Below are mean nearest-neighbour distance and surface energy for 16 films with (101) faces. They come from calculations with PET-OMat-S, carried out in UPET 0.3.1.

```
crystal	crystal structure	film	mean nearest-neighbour distance (Å)	surface energy (J/m²)
KInTe2(101)	I4/mcm	8.5 Å	2.974	0.3
Bi2SeO2(101)	I4/mmm	11.2 Å	2.378	0.4
ZnIn2(101)	I4/mcm	6.6 Å	2.825	0.4
NiS(101)	P4_2/mmc	8.5 Å	2.155	0.7
LaClO(101)	P4/nmm	14.2 Å	2.572	0.7
PtSi4(101)	P4/nbm	7.3 Å	2.419	0.9
Th2Cu(101)	I4/mcm	4.4 Å	2.820	1.1
AuPt(101)	P4/mmm	6.4 Å	2.717	1.3
CaCo2Ge2(101)	I4/mmm	7.4 Å	2.390	1.3
TiAu4(101)	I4/m	10.1 Å	2.765	1.4
PdPt(101)	P4/mmm	13.5 Å	2.769	1.4
Zr2Ni(101)	I4/mcm	10.2 Å	2.635	1.6
MnAl(101)	P4/mmm	8.5 Å	2.598	1.7
Hf2Ga(101)	I4/mcm	6.2 Å	2.765	1.8
CeFe2Si2(101)	I4/mmm	3.6 Å	2.354	2.0
FeNi(101)	P4/mmm	12.3 Å	2.486	2.1
```

There is no clear link between surface energy and mean nearest-neighbour distance in this set. The highest surface energy in the table belongs to FeNi(101) (2.1 J/m²), the lowest to KInTe2(101) (0.3 J/m²).